The table lists the density of states near the Fermi level and maximum zone-centre phonon frequency without LO shift of 9 crystals that contain magnesium, calculated with PBEsol in Quantum ESPRESSO.

| crystal | structure | DOS within 0.2 eV of the Fermi level (states/eV per atom) | max. phonon at Γ, no LO shift (cm⁻¹) |
|---|---|---|---|
| Mg2CdAg | Heusler | 0.27 | 226 |
| MgAgPdSn | F-43m | 0.26 | 224 |
| Ba2MgWS6 | Fm-3m | 0.24 | 451 |
| LiMgSb | half-Heusler | 0.20 | 399 |
| MgIn | CsCl type | 0.41 | 176 |
| MgSc2Tl | Heusler | 1.01 | 251 |
| MgZnCd2 | Heusler | 0.31 | 204 |
| MgZnCu2 | Heusler | 0.26 | 300 |
| MgHg3 | Cu3Au type | 0.34 | 145 |

Ba2MgWS6 has the highest maximum zone-centre phonon frequency without LO shift in the table, 451 cm⁻¹, and MgHg3 has the lowest maximum zone-centre phonon frequency without LO shift, 145 cm⁻¹. There is a tendency for the density of states near the Fermi level to be lower when the maximum zone-centre phonon frequency without LO shift is higher. MgSc2Tl and MgZnCd2 run counter to this tendency. The maximum zone-centre phonon frequency without LO shift of MgSc2Tl (251 cm⁻¹) exceeds that of MgZnCd2 (204 cm⁻¹), whereas the density of states near the Fermi level of MgSc2Tl (1.01 states/eV per atom) is higher than that of MgZnCd2 (0.31 states/eV per atom).